**Crystals of four elements: calculated density, mean nearest-neighbour distance and minimum direct gap**

For 14 crystals of four elements, we calculated the density, mean nearest-neighbour distance and minimum direct gap with PBE, using GPAW 26.7.0. The results are collected in the table below. The mean atomic mass is given for reference and follows from the formula, not from the calculations.

| crystal | density (g/cm³) | mean nearest-neighbour distance (Å) | mean atomic mass (u) | minimum direct gap (eV) |
|---|---|---|---|---|
| TiSi4GeN8 (I-4) | 3.847 | 1.7788 | 24.6 | 2.59 |
| Sr2ScNbO6 (P4/mmm) | 5.010 | 2.1449 | 40.9 | 0.96 |
| KZrCuS3 (Cmcm) | 3.640 | 2.5055 | 48.3 | 0.64 |
| MgGeSn2N4 (C2) | 5.371 | 2.0448 | 48.8 | 0.92 |
| La2YAlO6 (P4/mmm) | 5.960 | 2.1282 | 49.0 | 1.89 |
| Sr2ZrGeS6 (P-3m1) | 3.704 | 2.5771 | 53.1 | 0.15 |
| Rb2Na2PBr (P4mm) | 2.664 | 3.1156 | 54.6 | 0.23 |
| Cs2NaBiF6 (Fm-3m) | 4.989 | 2.4997 | 61.2 | 5.12 |
| YZnAsO (P4/nmm) | 5.822 | 2.4098 | 61.3 | 1.23 |
| NaGe2BiP4 (I-4) | 4.315 | 2.4591 | 62.6 | 0.55 |
| Al2GaSb2As (Pm) | 4.401 | 2.5799 | 73.7 | 0.44 |
| Cs2InAgBr6 (Fm-3m) | 4.562 | 2.9945 | 96.8 | 0.22 |
| ScAlCdTe4 (I-4) | 4.659 | 2.7073 | 99.2 | 1.52 |
| HgSnPb4Se6 (P-3m1) | 7.859 | 3.0365 | 135.2 | 0.29 |

The mean nearest-neighbour distance and the minimum direct gap broadly move in opposite directions: a larger mean nearest-neighbour distance usually goes with a smaller minimum direct gap. An example that departs from the trend is Cs2NaBiF6. Its mean nearest-neighbour distance of 2.4997 Å lies above the 2.0448 Å of MgGeSn2N4, yet its minimum direct gap is larger: 5.12 eV against 0.92 eV.

The volumes calculated with PBE usually exceed the measured ones slightly. The densities are correspondingly slightly too low.